We ran MACE-MPA-0 calculations in MACE 0.3.16 for 13 crystals of space group I4/mmm. The table shows the resulting mean nearest-neighbour distance, density and formation energy. The mean atomic mass was not computed. It is taken from each formula.

| crystal | mean atomic mass (u) | mean nearest-neighbour distance (Å) | density (g/cm³) | formation energy (eV/atom) |
|---|---|---|---|---|
| SrGe4 | 76 | 2.804 | 5.381 | -0.2113 |
| SrPd2Ge2 | 89 | 2.719 | 7.267 | -0.7172 |
| MoSi2 | 51 | 2.610 | 6.204 | -0.5068 |
| YIr2Si2 | 106 | 2.551 | 10.591 | -1.0917 |
| YRu2Si2 | 69 | 2.546 | 6.803 | -0.9164 |
| Ni2Pd | 75 | 2.523 | 9.893 | 0.0263 |
| VNi3 | 57 | 2.510 | 8.316 | -0.2456 |
| BaBe2P2 | 43 | 2.475 | 3.893 | -0.7016 |
| YCo2Si2 | 53 | 2.429 | 5.919 | -0.8298 |
| ZrNi2Si2 | 53 | 2.395 | 6.395 | -0.8283 |
| SrLi2Nb2O7 | 33 | 2.065 | 4.440 | -2.7659 |
| Li2Nb2CdO7 | 35 | 2.057 | 4.761 | -2.2998 |
| SiO2 | 20 | 1.615 | 1.867 | -2.9723 |

In most cases, the crystal with the larger mean nearest-neighbour distance also has the higher mean atomic mass. Compare MoSi2 and Ni2Pd. MoSi2 has a larger mean nearest-neighbour distance (2.610 Å, against 2.523 Å for Ni2Pd), but a lower mean atomic mass (51 u, against 75 u). YIr2Si2 and VNi3 have nearly the same mean nearest-neighbour distance (2.551 Å and 2.510 Å). Their mean atomic mass differs clearly: 106 u against 57 u. The largest mean nearest-neighbour distance is found for SrGe4 (2.804 Å), the smallest mean nearest-neighbour distance for SiO2 (1.615 Å).